# Longitudinal speed of sound, volume per atom and Young's modulus: values for crystals that contain arsenic

Calculations with MACE-MPA-0 in MACE supplied the longitudinal speed of sound, volume per atom and Young's modulus shown below for 13 crystals that contain arsenic.

| crystal | structure | longitudinal speed of sound (km/s) | volume per atom (Å³) | Young's modulus (GPa) |
|---|---|---|---|---|
| TaCd2SbAs4 | Pmm2 | 3.179 | 28.72 | 21 |
| BiSb6As | R3m | 2.745 | 31.92 | 33 |
| Ca2Ag2SbAs | Pmm2 | 3.454 | 25.05 | 48 |
| TaBe2SbAs4 | Pmm2 | 4.272 | 22.26 | 55 |
| BaMg2As2 | P-3m1 | 4.788 | 27.41 | 79 |
| Eu3Zn6As5P | P31m | 4.006 | 21.72 | 80 |
| Al4As2PN | Cm | 6.252 | 18.81 | 83 |
| Ca4AsPO | I4mm | 6.057 | 22.80 | 93 |
| Al4AsP3 | I-42m | 7.524 | 21.28 | 112 |
| BaLi2MgAs2O8 | P-3 | 5.819 | 12.49 | 120 |
| Ti2AlAs | Imm2 | 6.371 | 16.46 | 131 |
| Nb2AsP | Cc | 6.729 | 16.45 | 262 |
| ZrHf3AsC3 | Pmmm | 5.819 | 14.45 | 307 |

In this table the largest volume per atom belongs to BiSb6As (31.92 Å³) and the smallest to BaLi2MgAs2O8 (12.49 Å³). As a rule, though not without exceptions, the crystals whose Young's modulus is higher have the smaller volume per atom. One exception is Ca4AsPO: its Young's modulus of 93 GPa is higher than the 80 GPa of Eu3Zn6As5P, but its volume per atom, 22.80 Å³, is larger than that of Eu3Zn6As5P, 21.72 Å³.